## Table of defect formation energy, maximum shift of a host atom and outward shift of the neighbours for point defects in crystals that contain indium

Here are 17 point defects in crystals that contain indium with their defect formation energy, maximum shift of a host atom and outward shift of the neighbours. Every value comes from a MACE-MPA-0 calculation run in MACE 0.3.16.

```
crystal,crystal structure,defect,defect formation energy (eV),max. shift of a host atom (Å),mean outward shift of neighbours (Å)
Al3Ga2InN6,P3m1,"Al vacancy (site 3 of 3), cell of 35 atoms",8.222,0.487,0.43
Al2InSb3,P3m1,"Sb vacancy (next to 4 Al), cell of 23 atoms",3.181,1.201,0.27
GaInN2,P3m1,"Ga vacancy, cell of 35 atoms",5.562,0.311,0.25
Y2Sc3InN6,C2/m,"Sc vacancy (site 1 of 2), cell of 23 atoms",8.121,0.181,0.16
AlGa2InO6,R3,"In-on-Ga antisite (site 1 of 2), cell of 40 atoms",1.278,0.157,0.12
ScAl2InN4,P3m1,"Sc vacancy, cell of 31 atoms",8.532,0.231,0.10
In4As3P,P3m1,"As-on-P antisite, cell of 32 atoms",-0.102,0.094,0.06
In3Sb2P,P3m1,"In-on-Sb antisite (site 1 of 2), cell of 24 atoms",0.936,0.070,-0.03
In6Sb2As3P,P3m1,"P-on-As antisite (site 3 of 3), cell of 36 atoms",0.075,0.081,-0.08
Al2Ga4InSb7,Cm,"Al-on-Sb antisite (site 5 of 7), cell of 28 atoms",1.188,0.118,-0.11
GaIn4SbAs4,R3m,"Ga-on-In antisite (site 1 of 4), cell of 30 atoms",-0.057,0.160,-0.12
AlGa3In2As6,Cm,"Ga-on-In antisite (site 1 of 2), cell of 36 atoms",-0.292,0.142,-0.13
Al2GaInP4,Pm,"Al-on-In antisite, cell of 32 atoms",-0.860,0.150,-0.14
AlIn5Sb6,Pmm2,"Al-on-In antisite (site 2 of 3), cell of 24 atoms",-0.077,0.152,-0.14
Ga3In2N5,R3m,"Ga-on-In antisite (site 2 of 2), cell of 30 atoms",-1.499,0.225,-0.17
In2SbP,P3m1,"Sb vacancy (site 2 of 2), cell of 31 atoms",0.979,0.657,-0.33
ScGa2InSe6,P-3m1,"Se vacancy (next to 1 Ga and 3 In), cell of 39 atoms",0.774,1.533,-0.37
```

The Sc vacancy in ScAl2InN4 has the highest defect formation energy in the table, at 8.532 eV, and the Ga-on-In antisite in Ga3In2N5 the lowest, at -1.499 eV. There is a clear tendency here for a higher defect formation energy to come with a larger outward shift of the neighbours. The Sb vacancy in In2SbP and the As-on-P antisite in In4As3P go against this trend. The Sb vacancy in In2SbP has the higher defect formation energy (0.979 eV against -0.102 eV), yet its outward shift of the neighbours is smaller, at -0.33 Å against 0.06 Å. Split the table in two. The 5 crystals that contain nitrogen average 5.788 eV in defect formation energy, the others 0.585 eV. All defects are taken as neutral. Their energies assume that atoms are exchanged with the pure elements.